# Electron affinity, ionisation energy and minimum direct gap across films with (100) faces that contain oxygen

The table below lists the electron affinity, ionisation energy and minimum direct gap of 9 films with (100) faces that contain oxygen, all calculated with LDA in VASP 6.6.1. The crystal structures were relaxed beforehand with r2SCAN, not with the method used for these values.

```
crystal,crystal structure,film,electron affinity (eV),ionisation energy (eV),minimum direct gap (eV)
YOF(100),P4/nmm,3.8 Å,1.8,6.00,4.6
CaSO4(100),Cmcm,7.0 Å,2.1,7.78,5.7
ThSiO4(100),I4_1/amd,10.7 Å,2.9,7.16,4.5
ThSeO(100),P4/nmm,4.0 Å,3.6,6.26,2.8
ScTaO4(100),I-4m2,5.9 Å,4.5,6.63,2.3
ZrTiO4(100),Pmma,9.7 Å,4.6,6.76,2.6
NbVBi2O8(100),I-4m2,11.1 Å,5.1,7.59,2.6
TiGeO4(100),P-42_1m,4.6 Å,5.5,8.44,3.0
MgSb2O6(100),P4_2/mnm,9.5 Å,6.7,8.48,1.8
```

Looking down the columns, crystals with a larger minimum direct gap usually show a smaller electron affinity. TiGeO4(100) and ScTaO4(100) go against the trend. The minimum direct gap is larger for TiGeO4(100) (3.0 eV versus 2.3 eV), but the electron affinity of TiGeO4(100) (5.5 eV) is larger than that of ScTaO4(100) (4.5 eV). Of all the entries, MgSb2O6(100) has the smallest minimum direct gap (1.8 eV), while CaSO4(100) has the largest (5.7 eV).